For 18 crystals that contain oxygen, formation energy, density and band gap were calculated with PBEsol, using VASP. The results are collected below.

```
crystal	structure	formation energy (eV/atom)	density (g/cm³)	band gap (eV)
Li4TaRh3O8	R-3m	-1.56	6.957	0.00
Sr2GePbO6	P4/mmm	-1.98	6.926	0.00
ZrHf2NbO8	C222	-3.31	6.770	0.00
SrCaScIrO6	F-43m	-2.44	6.142	0.00
NbAlO2	R-3m	-1.85	6.033	0.00
Ba3SrZr2O8	Amm2	-3.22	5.910	3.04
K2TaNbO6	Pm	-2.70	5.837	1.90
BaCaTiSnO6	I-4	-2.77	5.806	2.94
ScInO3	R3	-2.56	5.358	3.00
MnO2	P4_2/mnm	-1.74	5.325	0.00
TiNb2VO8	C2/m	-2.76	5.232	0.00
BaMn3O4	Cmmm	-1.67	5.224	0.00
Sr2ZrO4	I4/mmm	-3.21	5.129	3.15
Al3InO6	R3	-2.73	5.111	3.68
Cs2CdSeSO6	R3m	-1.48	4.927	3.29
Ca2In2O5	Pmm2	-2.15	4.656	1.25
Li2SiSnCO7	P2_1/m	-2.07	3.340	3.32
Mg2SiO4	I-42d	-2.87	3.038	4.59
```

Similar density does not mean similar band gap: BaMn3O4 and Sr2ZrO4 have densities of 5.224 g/cm³ and 5.129 g/cm³, yet band gaps of 0.00 eV and 3.15 eV. Most crystals with a higher density have a smaller band gap, with some exceptions. Compare Ba3SrZr2O8 and BaMn3O4. With 5.910 g/cm³, the density of Ba3SrZr2O8 is higher than the 5.224 g/cm³ of BaMn3O4, yet its band gap, 3.04 eV, is larger than 0.00 eV. Splitting the table by whether the crystals contain niobium gives a mean band gap of 0.47 eV for those 4 and 2.02 eV for the others.